### A comparison of formation energy and mean nearest-neighbour distance across crystals of space group P-6m2

This table collects calculated formation energy and mean nearest-neighbour distance for 13 crystals of space group P-6m2. The calculations were carried out in VASP with PBE. It should be said that the mean atomic mass is taken from the formula and is not an output of the calculations.

```
crystal,formation energy (eV/atom),mean atomic mass (u),mean nearest-neighbour distance (Å)
YBe2N2Cl,-0.96,28.40,2.0123
InBN2,1.09,38.41,1.9578
KYMo2O6,-1.88,41.59,2.1725
Mn4AlInC2,-0.12,48.20,2.1715
TaNb4N5,-1.09,62.26,2.2414
Mo2SiP,-0.51,62.74,2.4676
ZrHfMo2N4,-0.91,64.71,2.2103
La2ZrS2N2,-1.40,65.88,2.5148
Cu3Mo,0.20,71.65,2.5990
Ti6BiSb,-0.22,77.24,2.8829
TaCo6Mo,-0.15,78.81,2.4846
Cu5Sn3,0.13,84.23,2.6181
InCu3AuBi,0.20,118.57,2.6578
```

The mean nearest-neighbour distance is largest for Ti6BiSb, at 2.8829 Å, and smallest for InBN2, at 1.9578 Å. Crystals whose mean nearest-neighbour distance is larger mostly turn out to have a higher mean atomic mass as well. Cu3Mo and TaCo6Mo are a case where the tendency fails, since Cu3Mo has the larger mean nearest-neighbour distance (2.5990 Å compared with 2.4846 Å) but a mean atomic mass that is lower (71.65 u compared with 78.81 u).